## Outward shift of the neighbours and density of states near the Fermi level for a set of point defects in crystals that contain nitrogen

Calculations with r2SCAN in VASP 6.6.1 provided the outward shift of the neighbours and density of states near the Fermi level of 10 point defects in crystals that contain nitrogen, which are summarized in the table below.

```
crystal,crystal structure,defect,mean outward shift of neighbours (Å),DOS within 0.4 eV of the Fermi level (states/eV per atom)
ScN,rock salt,"Sc vacancy, cell of 31 atoms",0.13,0.25
Hf2NbCN2,P3m1,"C vacancy, cell of 23 atoms",0.05,0.31
Zr6CN5,P-3m1,"Zr vacancy (site 3 of 3), cell of 35 atoms",0.10,0.26
Zr2Hf2C3N,R-3m,"N vacancy, cell of 31 atoms",0.04,0.17
Hf2Nb2PC2N,I4/mmm,"N-on-P antisite, cell of 32 atoms",-0.14,0.39
ZrTiNbN3,I4mm,"Nb-on-Zr antisite, cell of 30 atoms",0.00,0.39
ZrTi2N3,P-3m1,"Ti vacancy, cell of 23 atoms",0.10,0.34
TiMoN2,P-3m1,"Ti-on-Mo antisite, cell of 36 atoms",-0.03,0.41
ZrHf3N4,Pm-3m,"N vacancy (next to 4 Hf and 2 Zr), cell of 31 atoms",-0.02,0.31
Zr2HfTiN4,Pmm2,"Zr-on-Hf antisite, cell of 32 atoms",0.04,0.35
```

There is a general tendency for the density of states near the Fermi level to be lower in crystals whose outward shift of the neighbours is larger. An exception is found in the Ti vacancy in ZrTi2N3 and the N vacancy in Zr2Hf2C3N. The outward shift of the neighbours is 0.10 Å for the Ti vacancy in ZrTi2N3 and 0.04 Å for the N vacancy in Zr2Hf2C3N, so the Ti vacancy in ZrTi2N3 has the larger outward shift of the neighbours, while its density of states near the Fermi level, 0.34 states/eV per atom, is higher than that of the N vacancy in Zr2Hf2C3N, 0.17 states/eV per atom.

Averaged over the 3 crystals that contain niobium, the outward shift of the neighbours is -0.03 Å. For the remaining crystals the average is 0.05 Å. Of all entries, the N-on-P antisite in Hf2Nb2PC2N shows the smallest outward shift of the neighbours, -0.14 Å, and the Sc vacancy in ScN the largest, 0.13 Å.